The following table contains band gaps for 6 crystals that contain antimony. The values were calculated with VASP at the TPSSh level. All crystal structures had first been relaxed with HSE06+D3 before the values were calculated. Mean atomic masses are obtained from the formulas alone and were not calculated.

| crystal | band gap (eV) | mean atomic mass (u) |
|---|---|---|
| Sb2TeSe2 (R-3m) | 0.814 | 105.81 |
| InSbSe (Pm) | 1.365 | 105.18 |
| In4Sb4Se3S (Cm) | 1.403 | 101.27 |
| In2Sb2SeS (Pm) | 1.435 | 97.37 |
| In4Sb4SeS3 (Cm) | 1.428 | 93.46 |
| InSbS (Pm) | 1.419 | 89.55 |

Among the crystals listed, In2Sb2SeS has the largest band gap, at 1.435 eV, and Sb2TeSe2 the smallest, at 0.814 eV. Crystals with a larger band gap tend to have a lower mean atomic mass. Against this trend, the mean atomic mass of In2Sb2SeS (97.37 u) is higher than that of InSbS (89.55 u), even though the band gap of In2Sb2SeS (1.435 eV) is larger than that of InSbS (1.419 eV).